This brief covers 13 crystals of space group P3m1. The minimum direct gaps in the table come from my PBE calculations in Elk 10.4.9. The geometries come from an earlier relaxation with PBEsol. The column for mean atomic mass is derived from each formula, not computed.

| crystal | minimum direct gap (eV) | mean atomic mass (u) |
|---|---|---|
| Ge2SnS3 | 0.2 | 60.0 |
| CaMg2BiAs | 0.6 | 74.5 |
| Ge2SnTe3 | 0.4 | 107.8 |
| Ge2SnSe3 | 0.3 | 83.5 |
| ScAlN2 | 3.3 | 25.0 |
| Si3GeC4 | 3.3 | 25.6 |
| ZrSiC2 | 0.8 | 35.8 |
| AlGaSbAs | 0.3 | 73.3 |
| GaInN2 | 0.4 | 53.1 |
| B2PN | 0.9 | 16.7 |
| SiGe | 0.5 | 50.4 |
| SiC | 2.9 | 20.0 |
| Si2PbC3 | 1.2 | 49.9 |

The series Ge2SnS3 0.2 eV, Ge2SnSe3 0.3 eV, Ge2SnTe3 0.4 eV varies a single element down its group. The minimum direct gap rises throughout. As a rule, the minimum direct gap is smaller where the mean atomic mass is higher, with some exceptions.

Compare Ge2SnTe3 with Ge2SnS3: Ge2SnTe3 has the higher mean atomic mass (107.8 u versus 60.0 u), but a minimum direct gap (0.4 eV) that is larger than that of Ge2SnS3 (0.2 eV). For the 4 entries that contain carbon, the mean minimum direct gap comes to 2.0 eV. For the others it is 0.8 eV.